We begin with a table of 12 films with (100) faces and their work function, surface energy and density of states near the Fermi level. The values come from calculations with PBE, carried out in GPAW 26.7.0.

\begin{tabular}{lrrrrr}
\hline
crystal & crystal structure & film & work function (eV) & surface energy (J/m²) & DOS within 0.2 eV of the Fermi level (states/eV per atom) \\
\hline
TiGe2(100) & Fddd & 5.1 Å & 4.6 & 0.93 & 0.5 \\
CuAgAu2Sn2(100) & Immm & 6.0 Å & 4.2 & 0.76 & 0.4 \\
LiCoAs(100) & P4/nmm & 3.8 Å & 4.2 & 1.07 & 0.8 \\
TiNbSi2Ge2(100) & C2 & 6.5 Å & 4.3 & 1.67 & 0.6 \\
YTaGa6(100) & I4mm & 6.0 Å & 4.1 & 1.13 & 0.7 \\
AlCu(100) & C2/m & 15.9 Å & 4.0 & 1.48 & 0.3 \\
Rh4Ru3(100) & C2/m & 4.5 Å & 4.7 & 2.51 & 1.6 \\
YNi2B2C(100) & I4/mmm & 5.3 Å & 4.1 & 2.16 & 0.6 \\
ZrBrCl(100) & P4/nmm & 11.6 Å & 3.8 & -0.30 & 0.9 \\
Al5Co2(100) & C2/m & 4.2 Å & 4.4 & 1.73 & 0.7 \\
LuNi2B2C(100) & I4/mmm & 3.5 Å & 4.5 & 2.13 & 0.5 \\
Cu2AuSn(100) & Ama2 & 6.7 Å & 4.5 & 0.79 & 0.5 \\
\hline
\end{tabular}

No clear connection between the density of states near the Fermi level and the surface energy can be seen among the crystals listed.